### Formation energy, maximum atomic spin moment and lattice parameter a across crystals of space group Im-3m that contain fluorine

Below are 9 crystals of space group Im-3m that contain fluorine. The formation energy, maximum atomic spin moment and lattice parameter a shown for them are PBE+U results from VASP 6.6.1. The mean atomic mass needs no calculation of this kind. You can read it off the formula.

```
crystal	formation energy (eV/atom)	mean atomic mass (u)	max. spin moment of an atom (μB)	a (Å)
Ni3SbF12	-2.27	32.86	1.73	7.86
Cr3AsF12	-2.84	28.68	2.91	7.88
Mn3NF12	-1.98	25.42	3.92	7.64
Mn3BiF12	-2.72	37.61	3.94	8.16
Fe3SbF12	-2.63	32.33	4.43	8.07
Mn3PF12	-2.90	26.49	4.46	7.95
Mn3AsF12	-2.72	29.23	4.46	8.03
Mn3SbF12	-2.80	32.16	4.46	8.14
Rb4MgMn3F12	-3.15	37.95	4.67	8.53
```

Rb4MgMn3F12 has the largest maximum atomic spin moment here, 4.67 μB. Ni3SbF12 has the smallest, 1.73 μB. Now compare the lattice parameter a with the maximum atomic spin moment. Crystals whose lattice parameter a is larger mostly have a larger maximum atomic spin moment too. This is a tendency, not a strict rule. Mn3BiF12 and Mn3PF12 break the pattern. The lattice parameter a of Mn3BiF12 is larger: 8.16 Å against 7.95 Å. But its maximum atomic spin moment is smaller: 3.94 μB against 4.46 μB. Compare Ni3SbF12 and Cr3AsF12. Their lattice parameter a is nearly the same, 7.86 Å and 7.88 Å. Their maximum atomic spin moment is clearly different, 1.73 μB and 2.91 μB. Group the crystals. The 6 that contain manganese have a mean maximum atomic spin moment of 4.32 μB. The remaining ones have a mean of 3.02 μB.